Below are the Young's modulus, elastic constant C13, bulk modulus and formation energy of 17 crystals of three elements. All values were calculated with PET-OMat-S in UPET 0.3.1.

| crystal | structure | Young's modulus (GPa) | C13 (GPa) | bulk modulus (GPa) | formation energy (eV/atom) |
|---|---|---|---|---|---|
| Mn3Fe3Ni4 | P4/mmm | 200 | 90.0 | 108.48 | −0.016 |
| MgRhGe3 | I4mm | 40 | 62.9 | 82.41 | −0.203 |
| CdNiSn2 | P-3m1 | 74 | 44.8 | 63.71 | −0.115 |
| PdPtW6 | P4/mmm | 262 | 227.2 | 255.69 | 0.099 |
| TiNb3N4 | P-6m2 | 484 | 136.3 | 297.63 | −1.247 |
| LiErTa | P6_3/mmc | 62 | 46.7 | 66.10 | 0.431 |
| CuPb2S3 | P-6 | 10 | 21.1 | 34.39 | −0.185 |
| Co3IrSi4 | R3 | 252 | 147.6 | 220.26 | −0.591 |
| ThFe2Si2 | I4/mmm | 229 | 89.8 | 150.59 | −0.707 |
| NbAl3Mo4 | P4/mmm | 178 | 112.1 | 162.68 | −0.044 |
| CoAgSn2 | P-3m1 | 71 | 52.4 | 76.97 | −0.009 |
| NaPtGe3 | I4mm | 37 | 64.0 | 65.34 | −0.285 |
| Mg5HgS6 | P3m1 | 49 | 37.8 | 53.62 | −1.205 |
| Li2CrTe2 | P-4m2 | 18 | 17.1 | 22.11 | −0.549 |
| Al4Pt3Rh | R3 | 197 | 134.9 | 182.94 | −1.033 |
| GeSnPb2 | P3m1 | 20 | 31.4 | 30.28 | 0.213 |
| Fe4CoNi5 | P4/mmm | 221 | 139.2 | 173.91 | −0.048 |

Where the bulk modulus was higher, the elastic constant C13 was usually higher too. TiNb3N4 and Co3IrSi4 went against this. TiNb3N4 had the higher bulk modulus, 297.63 GPa against 220.26 GPa, but its elastic constant C13, 136.3 GPa, was lower than the 147.6 GPa of Co3IrSi4. The lowest elastic constant C13 in the table belonged to Li2CrTe2 (17.1 GPa), the highest to PdPtW6 (227.2 GPa).